Below are volume per atom and basal-plane phonon-limited resistivity at 300 K for 9 crystals that contain palladium. The values come from r2SCAN calculations run in the unnamed plane-wave code.

| crystal | volume per atom (Å³) | basal-plane phonon-limited resistivity at 300 K (μΩ cm) |
|---|---|---|
| Au3Pd (I4/mmm) | 16.823 | 2.6 |
| InPd5 (R32) | 15.628 | 6.8 |
| PdRhO2 (R-3m) | 12.034 | 9.1 |
| PdPt (P4/mmm) | 15.046 | 9.5 |
| NiPdGe (P4/nmm) | 13.495 | 11.5 |
| InAuPd2 (P4/mmm) | 16.622 | 12.3 |
| Ta3Pd2 (I4/mmm) | 16.693 | 15.7 |
| Pd2Si (P-62m) | 14.099 | 24.7 |
| PdPtTe4 (P-3m1) | 25.468 | 26.8 |

In this table, basal-plane phonon-limited resistivity at 300 K and volume per atom show no clear relation. The basal-plane phonon-limited resistivity at 300 K ranges from 2.6 μΩ cm for Au3Pd to 26.8 μΩ cm for PdPtTe4.